The maximum lasting d-shell moment and maximum instantaneous d-shell moment of 12 crystals that contain tellurium were computed in w2dynamics 1.1.5 on the bands of Quantum ESPRESSO 7.5 at the PBEsol+DMFT level and are listed here. Structures come from a prior relaxation with r2SCAN. The DMFT results are for the paramagnetic state at 600 K.

```
crystal                max. lasting moment of a d shell (μB)  max. instantaneous moment of a d shell (μB)
MnCu2GeTe4 (I-42m)                                     4.303                                         4.36
FeTe (NiAs type)                                       2.127                                         2.50
AlCo2AgTe4 (I-42m)                                     1.091                                         1.69
TiTe (WC type)                                         0.127                                         1.71
NiTe2 (CdI2 type)                                      0.069                                         1.01
NiTeSe (P3m1)                                          0.068                                         1.04
PdPt3Te3Se5 (R3)                                       0.038                                         0.77
PdPt3Te5Se3 (R3)                                       0.037                                         0.80
TiAlAgTe4 (I-4)                                        0.036                                         1.54
PdTe (NiAs type)                                       0.034                                         0.75
TiRuTe (half-Heusler)                                  0.033                                         1.55
PdTeSe (P3m1)                                          0.033                                         0.87
```

Crystals with a larger maximum instantaneous d-shell moment mostly have a larger maximum lasting d-shell moment as well. The tendency fails for TiRuTe and PdPt3Te3Se5. Although TiRuTe has the larger maximum instantaneous d-shell moment, 1.55 μB against 0.77 μB, its maximum lasting d-shell moment of 0.033 μB is smaller than the 0.038 μB of PdPt3Te3Se5.